The mean nearest-neighbour distances of 7 crystals that contain carbon are shown below. They were computed with the unnamed plane-wave code at the r2SCAN level. The mean atomic mass was not computed in the calculations. It is derived from the formula.

| crystal | structure | mean atomic mass (u) | mean nearest-neighbour distance (Å) |
|---|---|---|---|
| Ti6C5N | C2/m | 30 | 2.154 |
| Ti6C5 | C2/m | 32 | 2.082 |
| Si8SnC3 | Cm | 32 | 2.046 |
| Si9SnC2 | Cm | 33 | 2.102 |
| TiFe2C | Heusler | 43 | 2.315 |
| NbC | Cmcm | 52 | 2.171 |
| Ir4C | Pm-3m | 156 | 2.189 |

The mean nearest-neighbour distance ranges from 2.046 Å for Si8SnC3 to 2.315 Å for TiFe2C. The mean nearest-neighbour distance and the mean atomic mass tend to rise together. A larger mean nearest-neighbour distance usually goes with a higher mean atomic mass. Compare Ti6C5N and Ti6C5. The mean nearest-neighbour distance is 2.154 Å for Ti6C5N and 2.082 Å for Ti6C5. The mean atomic mass is 30 u for Ti6C5N and 32 u for Ti6C5. So Ti6C5N has the larger mean nearest-neighbour distance but the lower mean atomic mass.